## Crystals of space group R3m that contain carbon: calculated density and formation energy

The values in the table were obtained from PET-MAD-S 1.6 calculations in UPET and cover the density and formation energy of 15 crystals of space group R3m that contain carbon.

| crystal | density (g/cm³) | formation energy (eV/atom) |
|---|---|---|
| ScTiCN | 4.55 | -1.502 |
| TiNbSiC | 5.58 | -0.697 |
| TiWSiC | 8.76 | -0.442 |
| TaWCN | 15.08 | -0.440 |
| Ti2Si3C5 | 3.49 | -0.251 |
| SrTa3C6 | 9.39 | -0.023 |
| SrCu4TeC | 6.90 | 0.110 |
| SrAg4TeC | 7.47 | 0.204 |
| SrAu4TeC | 11.10 | 0.224 |
| Si5GeC2 | 3.28 | 0.304 |
| SnGeSiC | 5.20 | 0.345 |
| GeC | 5.90 | 0.345 |
| Ta2Si3Ge3C2 | 6.89 | 0.384 |
| Sb2CS | 5.82 | 0.732 |
| Ge2SnPb3C2 | 8.13 | 0.925 |

Ge2SnPb3C2 gave the highest formation energy of all the crystals listed (0.925 eV/atom), and ScTiCN gave the lowest formation energy (-1.502 eV/atom). The values did not reveal any clear link between the density and the formation energy. Along the series SrCu4TeC 0.110 eV/atom, SrAg4TeC 0.204 eV/atom, SrAu4TeC 0.224 eV/atom, in which one element moved down its group while the rest stayed the same, every step raised the formation energy. We compared the 4 crystals that contain titanium with the rest: their mean formation energy was -0.723 eV/atom, compared with 0.283 eV/atom for the others.

Whether all of these crystals can be made was not settled by these calculations. Some of them exist only on paper.